**Surface energy and mean nearest-neighbour distance of films that contain tellurium**

Below are surface energy and mean nearest-neighbour distance of 11 films that contain tellurium, calculated with LDA using VASP.

| crystal | crystal structure | film | surface energy (J/m²) | mean nearest-neighbour distance (Å) |
|---|---|---|---|---|
| Sc2GeTe2Se2(100) | Imm2 | 5.6 Å | 0.292 | 2.5908 |
| CdPbTeSe(11-20) | R3m | 6.4 Å | 0.395 | 2.7195 |
| CeTe(110) | CsCl type | 10.6 Å | 0.767 | 3.1990 |
| MgCdTe2(11-20) | P3m1 | 6.8 Å | 0.380 | 2.7269 |
| Sb4Te5Se(110) | C2/m | 10.7 Å | 0.482 | 2.8825 |
| Zn2TeSe(11-20) | P3m1 | 6.1 Å | 0.404 | 2.4186 |
| HgZnTe2(11-20) | R3m | 4.4 Å | 0.270 | 2.5886 |
| ZnTe(11-20) | wurtzite | 6.4 Å | 0.403 | 2.5529 |
| PdPTe(010) | Cm | 9.1 Å | 0.843 | 2.4257 |
| Na2Te(111) | antifluorite | 8.2 Å | 0.241 | 3.0461 |
| Hg2TeSe(11-20) | P3m1 | 8.9 Å | 0.208 | 2.6307 |

The mean nearest-neighbour distance is largest for CeTe(110) and smallest for Zn2TeSe(11-20), at 3.1990 Å and 2.4186 Å respectively. In this table, surface energy and mean nearest-neighbour distance show no clear relation.